## Table of mean nearest-neighbour distance and density of states near the Fermi level for crystals of four elements

Calculated values of mean nearest-neighbour distance and density of states near the Fermi level for 9 crystals of four elements follow. All runs used PBE in SIESTA 5.4.2.

```
crystal     structure  mean nearest-neighbour distance (Å)  DOS within 0.2 eV of the Fermi level (states/eV per atom)
GaIn2AuSb4        R3m                                 2.77                                                       0.46
PtIrWMo          Pmm2                                 2.75                                                       0.54
Sr4InAuN2        Amm2                                 2.67                                                       0.29
MnTl2CoCl6      P-3m1                                 2.66                                                       0.69
KFeNiAs2        I-4m2                                 2.56                                                       0.52
Mn3AuIrMo3         Pm                                 2.56                                                       1.12
Pb2AsPS6         C2/m                                 2.48                                                       0.47
Nb4Si2CN        P-3m1                                 2.32                                                       0.41
TaWMo2N2         P4mm                                 2.17                                                       0.36
```

There is no evident relation between mean nearest-neighbour distance and density of states near the Fermi level in these data.